Here is what I got for 14 crystals that contain platinum. The table lists their longitudinal speed of sound, basal-plane product of resistivity and mean free path and c-axis Drude plasma energy, all calculated with r2SCAN in the unnamed plane-wave code.

| crystal | structure | longitudinal speed of sound (km/s) | basal-plane product of resistivity and mean free path (×10⁻¹⁶ Ω m²) | c-axis Drude plasma energy (eV) |
|---|---|---|---|---|
| ZnPt | P4/mmm | 4.382 | 13.0 | 8.9 |
| PtWMo2 | P4/mmm | 5.449 | 6.4 | 7.9 |
| AlCuPt2 | I-4m2 | 4.313 | 15.1 | 7.5 |
| PtRhIr2 | P4mm | 5.265 | 4.3 | 6.9 |
| PtSb | NiAs type | 3.821 | 10.7 | 6.4 |
| PdPtSn2 | P-3m1 | 4.047 | 8.1 | 5.3 |
| Pt2RhIr | P3m1 | 4.657 | 4.5 | 5.2 |
| Al3CoNiPt | P4mm | 5.890 | 12.1 | 5.2 |
| Ta2PtW | P4/mmm | 4.519 | 10.1 | 5.0 |
| Al3CuPt | P3m1 | 5.779 | 15.5 | 4.8 |
| Cu2PtRh | P4mm | 4.817 | 6.1 | 4.5 |
| AlCu2Pt | P-3m1 | 4.915 | 7.2 | 4.4 |
| Cu2PtW | P4/mmm | 4.170 | 5.4 | 3.5 |
| AlCuPt2 | P3m1 | 4.572 | 9.6 | 3.4 |

I can't see any clear relation between the c-axis Drude plasma energy and the longitudinal speed of sound in this table. The c-axis Drude plasma energy of PdPtSn2 (5.3 eV) is very close to that of Al3CoNiPt (5.2 eV). Their longitudinal speed of sound is not: I get 4.047 km/s and 5.890 km/s. Al3CoNiPt has the highest longitudinal speed of sound in the table at 5.890 km/s, and PtSb has the lowest longitudinal speed of sound at 3.821 km/s.